The table lists the mean nearest-neighbour distance, formation energy and density of 7 crystals that contain tin, calculated with rSCAN in VASP 6.6.1.

| crystal | structure | mean nearest-neighbour distance (Å) | formation energy (eV/atom) | density (g/cm³) |
|---|---|---|---|---|
| CsSnI3 | cubic perovskite | 3.386 | -1.1548 | 4.3 |
| CsSnI2Br | P4/mmm | 3.275 | -1.2443 | 4.2 |
| Cd3Ag2Sn | C2/m | 2.988 | 0.0487 | 9.0 |
| Ge5Sn4Pb | R3m | 2.622 | 0.1112 | 5.8 |
| Si3GeSn4 | Pmm2 | 2.575 | 0.1410 | 4.8 |
| MnCo2Sn | Heusler | 2.573 | -0.1840 | 9.2 |
| SnC | zinc blende | 2.185 | 0.6996 | 6.8 |

Of all entries, SnC has the highest formation energy and CsSnI2Br the lowest: 0.6996 eV/atom and -1.2443 eV/atom. Formation energy and mean nearest-neighbour distance mostly run opposite: a higher formation energy usually means a smaller mean nearest-neighbour distance. Counterexample: Ge5Sn4Pb and MnCo2Sn. Formation energy: 0.1112 eV/atom and -0.1840 eV/atom. Mean nearest-neighbour distance: 2.622 Å and 2.573 Å. So Ge5Sn4Pb has the higher formation energy and yet the larger mean nearest-neighbour distance.